Band gap, maximum atomic spin moment and volume per atom across crystals that contain oxygen, computed values

This report covers 9 crystals that contain oxygen. Their band gap, maximum atomic spin moment and volume per atom were obtained from PBE calculations carried out with GPAW.

```
crystal            band gap (eV)  max. spin moment of an atom (μB)  volume per atom (Å³)
TaFePb2O6 (Fm-3m)            0.3                               4.0                 13.20
Zr2FeCuO6 (R3)               0.2                               3.9                 12.01
KTiSeO (Pmm2)                0.0                               0.7                 24.26
Co7AgO8 (R-3m)               0.0                               2.4                  9.81
CaFeO2 (P4/mmm)              0.0                               2.8                 12.02
Sr2MnCoO6 (Fm-3m)            0.0                               2.7                 11.45
FeNiO2 (C2/m)                0.0                               3.3                  9.59
Ba2ZnReO6 (Fm-3m)            0.0                               0.7                 13.71
TlNiO3 (R3c)                 0.0                               0.5                 11.10
```

Sorted from the largest volume per atom to the smallest volume per atom, the list starts with KTiSeO at 24.26 Å³ and ends with FeNiO2 at 9.59 Å³. In this table the volume per atom and the band gap show no clear relation to each other. With nearly equal volume per atom (12.01 Å³ and 12.02 Å³), Zr2FeCuO6 and CaFeO2 still end up with quite different values of the band gap, 0.2 eV and 0.0 eV.

A word of caution: whether each of these crystals can be made is not something these calculations show. Some exist only on paper.